Calculated distance to the site's neighbours and change in volume per atom of point defects in crystals that contain selenium

This table holds distance to the site's neighbours and change in volume per atom for 9 point defects in crystals that contain selenium. The calculations used N12 as implemented in VASP 6.6.1.

```
crystal     crystal structure                                                                 defect  mean distance to neighbours (Å)  change in volume (%)
ZnCd5Se2S4                 Cm                                             Br-doped, cell of 24 atoms                           2.8381                  3.82
ScInSe2                   R3m                                             Br-doped, cell of 28 atoms                           2.7772                  1.68
Cu2HgSnSe4              I-42m                                             Bi-doped, cell of 40 atoms                           2.7630                  1.01
MgZnSe2                    Cm  Al-doped, +0.8% biaxial strain in the (10-10) plane, cell of 32 atoms                           2.4474                  0.96
Ga2CuAsSe2              I-4m2                                             Ge-doped, cell of 54 atoms                           2.3860                 −0.04
InAgSe2                  R-3m                                             Hg-doped, cell of 28 atoms                           2.8644                 −0.14
HgSe              zinc blende                                             Au-doped, cell of 32 atoms                           2.5656                 −1.12
Cu2ZnSnSe4                I-4                                             Mn-doped, cell of 32 atoms                           2.3665                 −2.40
Cu2GeSe2S              Cmc2_1                                              N-doped, cell of 36 atoms                           1.9459                 −2.99
```

In distance to the site's neighbours, N-doped Cu2GeSe2S sits at the bottom with 1.9459 Å. Hg-doped InAgSe2 sits at the top with 2.8644 Å. Where the distance to the site's neighbours is larger, the change in volume per atom is usually larger too.

Hg-doped InAgSe2 is an exception. Its distance to the site's neighbours is larger than that of Bi-doped Cu2HgSnSe4 (2.8644 Å against 2.7630 Å), but its change in volume per atom is smaller (−0.14 % against 1.01 %). For the 4 crystals that contain copper, the distance to the site's neighbours averages 2.3653 Å. The remaining crystals average 2.6985 Å. Br-doped ZnCd5Se2S4 and Hg-doped InAgSe2 match closely in distance to the site's neighbours, at 2.8381 Å and 2.8644 Å. In change in volume per atom they differ clearly, at 3.82 % and −0.14 %.